# Computed surface energy, minimum direct gap and electron affinity for films that contain arsenic

We calculated the surface energy, minimum direct gap and electron affinity of 12 films that contain arsenic with PBEsol, using Quantum ESPRESSO, and collected the results in the table.

```
crystal             crystal structure    film  surface energy (J/m²)  minimum direct gap (eV)  electron affinity (eV)
ZnGeAsP(11-20)                    R3m   7.8 Å                   0.71                    0.697                     4.7
In5As2P3(100)                   I-4m2   6.3 Å                   0.67                    0.957                     4.6
GaAlAs2(11-20)                    R3m  10.0 Å                   0.75                    1.174                     4.5
In2BAs3(100)                     Imm2   7.8 Å                   0.43                    0.483                     4.3
Al3Ga2InAs6(010)                   Cm  18.3 Å                   0.74                    1.032                     4.3
Ga2In3SbAs4(100)                 Imm2   4.2 Å                   0.45                    0.943                     4.0
GaIn2SbAs2(100)                  Imm2   8.6 Å                   0.53                    0.936                     3.9
Al3As2P(11-20)                   P3m1   4.0 Å                   0.70                    2.150                     3.8
Al2GaAsP2(11-20)                 P3m1   3.9 Å                   0.71                    2.053                     3.8
GaAs(11-20)                  wurtzite   4.0 Å                   0.53                    1.728                     3.8
Al2Ga2SbAs3(11-20)                R3m   4.1 Å                   0.56                    1.613                     3.8
AlGa2In2As5(11-20)                R3m   4.1 Å                   0.50                    1.734                     3.7
```

The largest electron affinity in the table belongs to ZnGeAsP(11-20) (4.7 eV), the smallest to AlGa2In2As5(11-20) (3.7 eV). Compare the minimum direct gap and electron affinity columns: a larger minimum direct gap tends to go with a smaller electron affinity. An exception is GaAlAs2(11-20): its minimum direct gap is larger than that of GaIn2SbAs2(100) (1.174 eV against 0.936 eV), yet its electron affinity is larger (4.5 eV against 3.9 eV). Mean electron affinity: 4.0 eV for the 8 crystals that contain gallium, 4.3 eV for all others.